### Calculated effective hole mass and band gap for crystals of space group R32 that contain oxygen

For 11 crystals of space group R32 that contain oxygen the table gives effective hole mass and band gap. The numbers were calculated with PBE, run in VASP. Unlike the other columns, the mean atomic mass is fixed by the formula rather than calculated.

| crystal | mean atomic mass (u) | hole mass (mₑ) | band gap (eV) |
|---|---|---|---|
| LaSc2BO6 | 33.56 | 1.7 | 3.4 |
| BaHfAl2O6 | 46.58 | 1.1 | 3.1 |
| BaZrAl2O6 | 37.85 | 1.1 | 3.0 |
| CaZrIn2O6 | 45.69 | 1.6 | 2.5 |
| HfAl2PbO6 | 53.56 | 1.4 | 2.4 |
| LuSc2BiO6 | 56.99 | 3.4 | 1.8 |
| BaTiAl2O6 | 33.52 | 1.0 | 1.6 |
| MgAl2SnO6 | 29.30 | 0.6 | 1.5 |
| SrSnBi2O6 | 72.03 | 0.3 | 0.7 |
| PbTiO3 | 60.61 | 0.5 | 0.6 |
| Sc4Se3O3 | 46.47 | 0.5 | 0.6 |

Sort by effective hole mass and the band gap mostly climbs along, though a few crystals step out of line. LuSc2BiO6 breaks this: its effective hole mass is larger than that of BaHfAl2O6, 3.4 mₑ against 1.1 mₑ, yet its band gap is smaller, 1.8 eV against 3.1 eV. For the 3 crystals that contain scandium, the mean effective hole mass comes to 1.9 mₑ. The others average 1.0 mₑ.